Calculated minimum optical phonon frequency and shear modulus of crystals that contain indium

The calculations used PBE as implemented in GPAW. They were carried out for 8 crystals that contain indium. The table gives the resulting minimum optical phonon frequency and shear modulus. Mean atomic masses come from the formulas alone. No calculation was needed for them.

```json
[
  {"crystal": "AlInO3 (R-3c)", "mean atomic mass (u)": 38, "min. optical phonon at Γ (cm⁻¹)": -139.9, "shear modulus (GPa)": 73.6},
  {"crystal": "YIn2N3 (Immm)", "mean atomic mass (u)": 60, "min. optical phonon at Γ (cm⁻¹)": 117.8, "shear modulus (GPa)": 88.4},
  {"crystal": "AlIn2AsP2 (P3m1)", "mean atomic mass (u)": 66, "min. optical phonon at Γ (cm⁻¹)": 44.0, "shear modulus (GPa)": 33.0},
  {"crystal": "InCuSeS (Cc)", "mean atomic mass (u)": 72, "min. optical phonon at Γ (cm⁻¹)": 61.5, "shear modulus (GPa)": 23.0},
  {"crystal": "Sr3In (Fm-3m)", "mean atomic mass (u)": 94, "min. optical phonon at Γ (cm⁻¹)": 52.5, "shear modulus (GPa)": 7.8},
  {"crystal": "GaInSbAs (Pmm2)", "mean atomic mass (u)": 95, "min. optical phonon at Γ (cm⁻¹)": 49.5, "shear modulus (GPa)": 26.5},
  {"crystal": "In3SbAsP (Imm2)", "mean atomic mass (u)": 95, "min. optical phonon at Γ (cm⁻¹)": 42.7, "shear modulus (GPa)": 24.4},
  {"crystal": "InCuTe2 (P-4m2)", "mean atomic mass (u)": 108, "min. optical phonon at Γ (cm⁻¹)": 45.8, "shear modulus (GPa)": 19.5}
]
```

The table shows a tendency. A higher shear modulus usually comes with a lower mean atomic mass. GaInSbAs does not fit this pattern when set beside InCuSeS. Its shear modulus is higher, 26.5 GPa against 23.0 GPa. Its mean atomic mass is higher, 95 u against 72 u. In the table, a minus sign marks a frequency as imaginary. Any imaginary frequency means the structure is not stable as given.